## Table of mean nearest-neighbour distance, surface energy and band gap for films with (11-20) faces

Calculations with PBEsol in VASP 6.6.1 gave the mean nearest-neighbour distance, surface energy and band gap shown here for 9 films with (11-20) faces.

| crystal | crystal structure | film | mean nearest-neighbour distance (Å) | surface energy (J/m²) | band gap (eV) |
|---|---|---|---|---|---|
| HfC(11-20) | P6_3mc | 9.4 Å | 2.15 | 2.15 | 0.000 |
| Al3AsP2(11-20) | P3m1 | 9.8 Å | 2.36 | 0.91 | 0.809 |
| Al5As4P(11-20) | R3m | 4.0 Å | 2.37 | 0.69 | 1.915 |
| ScTlSe2(11-20) | R-3m | 5.8 Å | 2.73 | 0.67 | 0.561 |
| Al2Ga3Sb2As3(11-20) | R3m | 4.1 Å | 2.45 | 0.51 | 1.471 |
| ZnPtAs2(11-20) | R3m | 6.0 Å | 2.41 | 0.48 | 0.000 |
| SrZn2Sb2(11-20) | P-3m1 | 4.5 Å | 2.76 | 0.47 | 1.198 |
| GeSn2Pb(11-20) | P3m1 | 9.0 Å | 2.80 | 0.35 | 0.000 |
| KTiSe2(11-20) | R3m | 3.7 Å | 2.70 | 0.24 | 0.259 |

Where the mean nearest-neighbour distance is larger, the surface energy is mostly lower. Against the trend, ScTlSe2(11-20), although its mean nearest-neighbour distance (2.73 Å) is larger than that of ZnPtAs2(11-20) (2.41 Å), has a surface energy of 0.67 J/m², which is higher than the 0.48 J/m² of ZnPtAs2(11-20). Of all entries, GeSn2Pb(11-20) has the largest mean nearest-neighbour distance, 2.80 Å, and HfC(11-20) the smallest mean nearest-neighbour distance, 2.15 Å.